### Effective hole mass and band gap for a set of crystals of space group P4/nmm

GPAW 26.7.0 calculations at the GLLB-SC level gave the effective hole mass and band gap of 7 crystals of space group P4/nmm shown in the table. Before the calculations, the structures were relaxed using r2SCAN. The mean atomic mass is not a result of the calculations. It follows directly from the chemical formula.

\begin{tabular}{lrrr}
\hline
crystal & hole mass (mₑ) & mean atomic mass (u) & band gap (eV) \\
\hline
GeClF & 0.9 & 42.4 & 4.26 \\
ZrSO & 0.5 & 46.4 & 1.84 \\
BaClF & 1.9 & 63.9 & 9.51 \\
PbHCl & 0.5 & 81.2 & 3.20 \\
PbClF & 1.1 & 87.2 & 5.90 \\
BaHI & 0.8 & 88.4 & 5.06 \\
PbBrCl & 0.8 & 107.5 & 4.56 \\
\hline
\end{tabular}

A larger band gap usually goes together with a larger effective hole mass in this table. One exception is BaHI. Its band gap is larger than that of GeClF (5.06 eV against 4.26 eV), but its effective hole mass, 0.8 mₑ, is smaller than that of GeClF, 0.9 mₑ. Separating the 3 crystals that contain fluorine from the others gives mean effective hole masses of 1.3 mₑ and 0.7 mₑ, respectively.